## Films with (110) faces and their band gap and electron affinity

For 9 films with (110) faces, the band gap and electron affinity were calculated with PBEsol. The calculations were run in GPAW, and the results are collected in the table below. The geometries used here come from an earlier relaxation with r2SCAN.

```
crystal        crystal structure    film  band gap (eV)  electron affinity (eV)
BiAsSe(110)                 Pnma   5.2 Å            1.0                    3.12
Cd2Sn3O8(110)               C2/m  10.9 Å            1.1                    5.68
ZrSeS(110)                  Imma  10.7 Å            0.6                    5.24
BeSiAs2(110)               I-42d  15.1 Å            0.4                    4.65
Li3ICl2(110)              I4/mmm  13.7 Å            4.8                    1.39
HfSnO4(110)               I4_1md   9.6 Å            2.3                    5.61
GaAs(110)            zinc blende  18.4 Å            0.9                    3.98
LiInO2(110)             I4_1/amd   6.1 Å            1.6                    3.87
InSb(110)            zinc blende   9.4 Å            0.8                    3.71
```

The band gap ranges from 0.4 eV for BeSiAs2(110) to 4.8 eV for Li3ICl2(110). The electron affinity does not follow the band gap in any evident way.